**Density, formation energy and mean nearest-neighbour distance across crystals of space group Cmmm that contain zinc**

We calculate the density, formation energy and mean nearest-neighbour distance of 7 crystals of space group Cmmm that contain zinc with PBEsol, using VASP, and collect the results in the table below. The mean atomic mass is fixed by the formula and needs no calculation.

```
crystal   density (g/cm³)  formation energy (eV/atom)  mean nearest-neighbour distance (Å)  mean atomic mass (u)
SrZn2                5.01                       −0.20                               2.8265                 72.79
CaZnCu4              6.65                       −0.15                               2.5611                 59.94
Mg5ZnO6              4.16                       −2.59                               2.1018                 23.57
CaZn4Cu              6.20                       −0.23                               2.6195                 60.86
Mn3Zn2Cd             8.02                        0.22                               2.6370                 68.00
Mg5ZnS6              3.07                       −1.33                               2.5584                 31.61
Mg5ZnSe6             4.59                       −1.11                               2.6902                 55.06
```

The mean nearest-neighbour distance mostly increases along with the mean atomic mass: a higher mean atomic mass usually comes with a larger mean nearest-neighbour distance. The tendency does not hold for CaZn4Cu and Mg5ZnSe6. With a mean atomic mass of 60.86 u, CaZn4Cu exceeds Mg5ZnSe6 (55.06 u) in this respect, but its mean nearest-neighbour distance of 2.6195 Å is smaller than that of Mg5ZnSe6, which is 2.6902 Å. Moving one element down its group gives the series Mg5ZnO6 2.1018 Å, Mg5ZnS6 2.5584 Å, Mg5ZnSe6 2.6902 Å, and the mean nearest-neighbour distance grows at each step.